Crystals of space group P-6 that contain bismuth and their computed density and lattice parameter a

The table lists density and lattice parameter a for 6 crystals of space group P-6 that contain bismuth. All values were calculated with SevenNet-l3i5 in SevenNet.

| crystal | density (g/cm³) | a (Å) |
|---|---|---|
| Ba3Na3Bi2P | 4.949 | 8.6190 |
| Mn3Ni3BiP2 | 8.401 | 6.2580 |
| AlPd6BBi | 10.709 | 7.0739 |
| InPd6BBi | 11.146 | 7.1966 |
| ZnPd6BBi | 11.161 | 7.0509 |
| TlPd6BBi | 11.984 | 7.1671 |

Knowing the density of a crystal here says little about its lattice parameter a. Of all entries, Ba3Na3Bi2P has the largest lattice parameter a (8.6190 Å). Mn3Ni3BiP2 has the smallest (6.2580 Å).